Here we list 14 crystals that contain lithium together with their elastic constant C13, maximum zone-centre phonon frequency without LO shift, mean nearest-neighbour distance and density. The values are results of MACE-MPA-0 calculations that we run in MACE.

| crystal | structure | C13 (GPa) | max. phonon at Γ, no LO shift (cm⁻¹) | mean nearest-neighbour distance (Å) | density (g/cm³) |
|---|---|---|---|---|---|
| Li2ScTaRh4 | R-3m | 94.8 | 437.6 | 2.594 | 9.2 |
| LiTaO2 | P6_3/mmc | 65.0 | 573.7 | 2.137 | 9.3 |
| Ca2Li2Mg2O5 | P-3m1 | 60.9 | 572.0 | 2.174 | 3.1 |
| Li2BiSbO6 | P4/m | 48.6 | 754.1 | 2.092 | 5.9 |
| LiMg2InS4 | I-42m | 40.0 | 348.8 | 2.463 | 2.7 |
| LiZnGe | P6_3mc | 38.7 | 274.7 | 2.607 | 4.8 |
| Li2NbCuO4 | P-6m2 | 37.7 | 669.8 | 1.992 | 4.1 |
| LiZn3B | P6/mmm | 34.9 | 441.5 | 2.316 | 4.9 |
| Li2CdSiS4 | I-4 | 32.5 | 469.9 | 2.278 | 2.8 |
| Ca3Li3SbAsP | P-6 | 27.2 | 335.5 | 2.852 | 3.1 |
| Li4AlAgPd2 | R-3m | 26.4 | 422.2 | 2.588 | 5.5 |
| Li3LaMn2 | P6/mmm | 18.3 | 470.6 | 2.756 | 3.9 |
| LiGaAsI | R3m | 16.6 | 376.8 | 2.562 | 4.2 |
| Li2BiAsO6 | R3 | 7.2 | 593.7 | 1.943 | 5.7 |

Of all crystals in the table, Li2BiSbO6 has the highest maximum zone-centre phonon frequency without LO shift (754.1 cm⁻¹) and LiZnGe the lowest (274.7 cm⁻¹). In most cases, a larger mean nearest-neighbour distance goes together with a lower maximum zone-centre phonon frequency without LO shift. One departure is seen for Li3LaMn2, whose mean nearest-neighbour distance of 2.756 Å is larger than the 2.463 Å of LiMg2InS4, while its maximum zone-centre phonon frequency without LO shift of 470.6 cm⁻¹ is higher than the 348.8 cm⁻¹ of LiMg2InS4.

Whether all of these crystals can be made remains open, since calculations of this kind do not show it. Some exist only on paper.